Set: 11 iron-doped crystals. Quantities: change in volume per atom and density of states near the Fermi level. Source: r2SCAN calculations in the unnamed plane-wave code.

\begin{tabular}{lrrrr}
\hline
crystal & crystal structure & defect & change in volume (\%) & DOS within 0.4 eV of the Fermi level (states/eV per atom) \\
\hline
V15Ru & Pm-3m & Fe-doped, cell of 32 atoms & -1.00 & 1.308 \\
V3Si & Pm-3n & Fe-doped, cell of 32 atoms & -1.16 & 1.075 \\
Ru & hcp & Fe-doped, cell of 36 atoms & -0.25 & 0.771 \\
Cr23C6 & Fm-3m & Fe-doped, cell of 29 atoms & -0.38 & 0.757 \\
ScAl & R-3m & Fe-doped, +4.5\% biaxial strain in the (111) plane, cell of 32 atoms & -0.29 & 0.525 \\
ThNi2B2C & I4/mmm & Fe-doped, cell of 30 atoms & -0.08 & 0.483 \\
IrO2 & P4\_2/mnm & Fe-doped, cell of 24 atoms & -0.27 & 0.446 \\
ThAl8Pd4 & I4/mmm & Fe-doped, cell of 26 atoms & -1.51 & 0.354 \\
CuSn & NiAs type & Fe-doped, cell of 32 atoms & -0.03 & 0.329 \\
NiSi & Pnma & Fe-doped, cell of 32 atoms & -0.07 & 0.273 \\
Al3NiCu & P3m1 & Fe-doped, cell of 45 atoms & 0.04 & 0.204 \\
\hline
\end{tabular}

Of all entries, Fe-doped V15Ru shows the highest density of states near the Fermi level, 1.308 states/eV per atom. At the other end is Fe-doped Al3NiCu, with 0.204 states/eV per atom. In most cases, where the density of states near the Fermi level is higher, the change in volume per atom is smaller.

The trend fails for Fe-doped Ru against Fe-doped ThAl8Pd4. Density of states near the Fermi level: 0.771 states/eV per atom and 0.354 states/eV per atom. Change in volume per atom: -0.25 % and -1.51 %. The change in volume per atom of Fe-doped Ru is larger despite the higher density of states near the Fermi level. The 3 crystals that contain nickel have a mean density of states near the Fermi level of 0.320 states/eV per atom. The rest average 0.696 states/eV per atom.